The following table covers 6 helium interstitials. Their gap between filled and empty levels, defect formation energy and maximum shift of a host atom are not measured values but results of PBEsol calculations that I carried out with GPAW 26.7.0.

```json
[
  {"crystal": "Si6Ge5C", "crystal structure": "Cm", "defect": "He interstitial, cell of 37 atoms", "gap between filled and empty levels (eV)": 0.1, "defect formation energy (eV)": 1.09, "max. shift of a host atom (Å)": 0.073},
  {"crystal": "Si15Ge", "crystal structure": "Amm2", "defect": "He interstitial, cell of 33 atoms", "gap between filled and empty levels (eV)": 0.5, "defect formation energy (eV)": 0.99, "max. shift of a host atom (Å)": 0.042},
  {"crystal": "Al2Se3", "crystal structure": "Cc", "defect": "He interstitial, cell of 31 atoms", "gap between filled and empty levels (eV)": 1.8, "defect formation energy (eV)": 0.58, "max. shift of a host atom (Å)": 0.218},
  {"crystal": "MgZnS2", "crystal structure": "P-4m2", "defect": "He interstitial, +1.5% biaxial strain in the (001) plane, cell of 33 atoms", "gap between filled and empty levels (eV)": 2.5, "defect formation energy (eV)": 0.63, "max. shift of a host atom (Å)": 0.068},
  {"crystal": "CaH2", "crystal structure": "Pnma", "defect": "He interstitial, cell of 25 atoms", "gap between filled and empty levels (eV)": 2.7, "defect formation energy (eV)": 1.41, "max. shift of a host atom (Å)": 0.220},
  {"crystal": "Si3GeO8", "crystal structure": "Cmmm", "defect": "He interstitial, cell of 25 atoms", "gap between filled and empty levels (eV)": 3.7, "defect formation energy (eV)": 2.89, "max. shift of a host atom (Å)": 0.264}
]
```

The maximum shift of a host atom ranges from 0.042 Å for the He interstitial in Si15Ge to 0.264 Å for the He interstitial in Si3GeO8. The table shows a general trend of larger gaps between filled and empty levels in crystals with larger maximum shifts of a host atom. The He interstitial in Si6Ge5C does not fit this tendency: its maximum shift of a host atom is larger than that of the He interstitial in Si15Ge (0.073 Å against 0.042 Å), yet its gap between filled and empty levels is smaller (0.1 eV against 0.5 eV).